This table holds calculated values, not measured ones: the band gaps of 13 crystals of space group P3m1 that contain oxygen, obtained with r2SCAN in VASP. For the structures themselves I relied on a prior relaxation with PBEsol. The mean atomic mass is given by the formula and does not depend on the calculations.

| crystal | mean atomic mass (u) | band gap (eV) |
|---|---|---|
| LiNbO2 | 32.96 | 0.0 |
| SiGeSn2O8 | 38.84 | 2.4 |
| ZnCuO2 | 40.23 | 0.0 |
| LaAlO3 | 42.78 | 3.0 |
| TiSn3O8 | 44.33 | 3.1 |
| ZrHfGeO6 | 48.70 | 2.6 |
| GaAgSO | 56.41 | 0.0 |
| AgSbSO | 69.42 | 0.9 |
| ScBi3O6 | 76.79 | 1.8 |
| GaAuSO | 78.69 | 0.0 |
| AgSbSeO | 81.15 | 0.0 |
| Hf2SnPb3O9 | 82.75 | 3.5 |
| AgSbTeO | 93.31 | 0.0 |

In this table I see no clear relation between the mean atomic mass and the band gap. If I take the 3 crystals that contain tin, their band gaps average 3.0 eV. For the rest of the table the average is 0.8 eV. A similar mean atomic mass does not guarantee a similar band gap. AgSbSeO has 81.15 u and Hf2SnPb3O9 has 82.75 u, but their band gaps are 0.0 eV and 3.5 eV.